## Table of transverse speed of sound, elastic constant C13, elastic constant C12 and formation energy for crystals of space group R3m

The following transverse speed of sound, elastic constant C13, elastic constant C12 and formation energy of 18 crystals of space group R3m come from calculations I ran in the unnamed plane-wave code with PBEsol.

| crystal | transverse speed of sound (km/s) | C13 (GPa) | C12 (GPa) | formation energy (eV/atom) |
|---|---|---|---|---|
| Ga3B2P5 | 4.231 | 50.0 | 53.4 | −0.188 |
| Al4GaP5 | 4.166 | 46.0 | 55.5 | −0.544 |
| Ti7VC4 | 3.872 | 66.3 | 98.6 | −0.685 |
| HfVWC2 | 3.554 | 163.2 | 111.0 | −0.475 |
| Ti7TaC4 | 3.473 | 72.6 | 100.9 | −0.707 |
| Ta2AlC | 3.328 | 131.1 | 121.5 | −0.573 |
| Ga4In3P7 | 3.043 | 40.1 | 45.7 | −0.288 |
| VMoC2 | 2.795 | 203.9 | 201.9 | 0.289 |
| Ge11Sn3 | 2.581 | 28.9 | 37.3 | 0.043 |
| Al4GaSb5 | 2.560 | 28.4 | 33.9 | −0.119 |
| ZnAlSbSe | 2.419 | 31.8 | 35.0 | −0.365 |
| In5AsP3N | 2.341 | 42.7 | 49.8 | −0.045 |
| In4SbP3 | 2.182 | 33.9 | 46.4 | −0.131 |
| Zn3CdSiSnO8 | 2.166 | 134.1 | 151.3 | −1.631 |
| AlIn3Sb3P | 2.146 | 28.0 | 33.5 | −0.097 |
| SnPbSeS | 2.146 | 44.5 | 29.1 | −0.501 |
| HfTaC | 2.008 | 121.1 | 119.1 | −0.609 |
| InCdSbS | 1.844 | 30.3 | 34.6 | −0.289 |

The elastic constant C12 is highest for VMoC2 and lowest for SnPbSeS. As a rule, a higher elastic constant C13 goes with a higher elastic constant C12 in this table, with some exceptions. The tendency does not hold for SnPbSeS and Ge11Sn3. Although SnPbSeS has the higher elastic constant C13, 44.5 GPa compared with 28.9 GPa, its elastic constant C12 of 29.1 GPa is lower than the 37.3 GPa of Ge11Sn3. The 6 crystals that contain carbon have a mean elastic constant C12 of 125.5 GPa, against 50.5 GPa for the others.